### Results for films that contain lithium: mean nearest-neighbour distance and surface energy

Calculated values of mean nearest-neighbour distance and surface energy are reported here for 14 films that contain lithium. All calculations used SevenNet-l3i5 as implemented in SevenNet 0.13.0.

| crystal | crystal structure | film | mean nearest-neighbour distance (Å) | surface energy (J/m²) |
|---|---|---|---|---|
| NaLiAl2O4(010) | C2/m | 4.3 Å | 1.92 | 1.72 |
| LiC6(10-10) | P6/mmm | 7.5 Å | 1.49 | 2.78 |
| LiMg2Pt(110) | Heusler | 11.3 Å | 2.72 | 0.64 |
| Li2LuIn(110) | Heusler | 4.8 Å | 2.97 | 0.51 |
| LiNbO3(11-20) | R3c | 7.8 Å | 1.90 | 0.96 |
| LiInO2(001) | I4_1/amd | 4.6 Å | 2.19 | 0.73 |
| LiGaTe2(11-20) | R3m | 11.0 Å | 2.60 | 0.14 |
| Li2PdO2(010) | Immm | 3.8 Å | 1.95 | 0.59 |
| Li3PSe2S2(100) | P-42_1m | 12.3 Å | 2.26 | 0.17 |
| LiInSi2O6(001) | C2/c | 7.6 Å | 1.70 | 1.28 |
| Li3Zn2SbO6(010) | C2/m | 13.7 Å | 2.04 | 0.89 |
| LiLa2TaO6(010) | P2_1/c | 5.8 Å | 2.02 | 0.89 |
| Li2Mg(100) | Cmcm | 12.2 Å | 2.84 | 0.37 |
| LiAlO2(001) | P4_12_12 | 4.7 Å | 1.75 | 1.58 |

The mean nearest-neighbour distance ranges from 1.49 Å for LiC6(10-10) to 2.97 Å for Li2LuIn(110). Mean nearest-neighbour distance and surface energy tend to move in opposite directions here. Crystals with a larger mean nearest-neighbour distance mostly show a lower surface energy. The tendency does not hold for Li2LuIn(110) compared with LiGaTe2(11-20). With mean nearest-neighbour distance values of 2.97 Å and 2.60 Å, their surface energies are 0.51 J/m² and 0.14 J/m², so the surface energy of Li2LuIn(110) is higher. A second exception is NaLiAl2O4(010) against LiInSi2O6(001): the mean nearest-neighbour distance of NaLiAl2O4(010) is larger (1.92 Å against 1.70 Å), yet its surface energy is higher (1.72 J/m² against 1.28 J/m²). NaLiAl2O4(010) and Li2PdO2(010) are nearly matched in mean nearest-neighbour distance, at 1.92 Å and 1.95 Å. Their surface energy values, 1.72 J/m² and 0.59 J/m², are not.